**Calculated volume per atom and density for crystals that contain tantalum**

We calculate the volume per atom and density of 14 crystals that contain tantalum with PET-OMAD-S in UPET and collect the values in the table below. We obtain the mean atomic mass from the formula, not from the calculations.

```
crystal       structure  volume per atom (Å³)  density (g/cm³)  mean atomic mass (u)
Ti3TaSi4           Pmmm                 14.56              6.2                  54.6
MgTa2O6            C2/m                 12.34              7.2                  53.6
Ti3TaGe2           I4mm                 15.80              8.2                  78.3
TaNb4CN4           P3m1                 10.78              9.6                  62.1
Zr3Ta2MoC6         P3m1                 11.59              9.6                  67.0
HfTi2TaNb2N6       Pmm2                 10.31              9.7                  60.4
TaBiO4            P-4m2                 12.09             10.4                  75.7
TaNbN2             P321                 11.27             11.1                  75.5
Ta3As5             Pmmm                 16.62             11.5                 114.7
TaW3Si3Ge          Pmm2                 14.95             12.3                 111.2
TaWSiC              R3m                 13.21             12.7                 101.2
Ta3Al             Pm-3n                 17.06             13.9                 142.5
Ta5V               P2/m                 16.98             15.6                 159.3
TaAu          CsCl type                 17.33             18.1                 189.0
```

- The table shows a tendency for the mean atomic mass to increase with the volume per atom.
- Ti3TaSi4 breaks the pattern relative to TaNbN2. Its volume per atom is larger (14.56 Å³ against 11.27 Å³), and still its mean atomic mass is lower (54.6 u against 75.5 u).
- Crystals that contain niobium (3 of them) reach a mean volume per atom of 10.79 Å³, against 14.78 Å³ for the rest.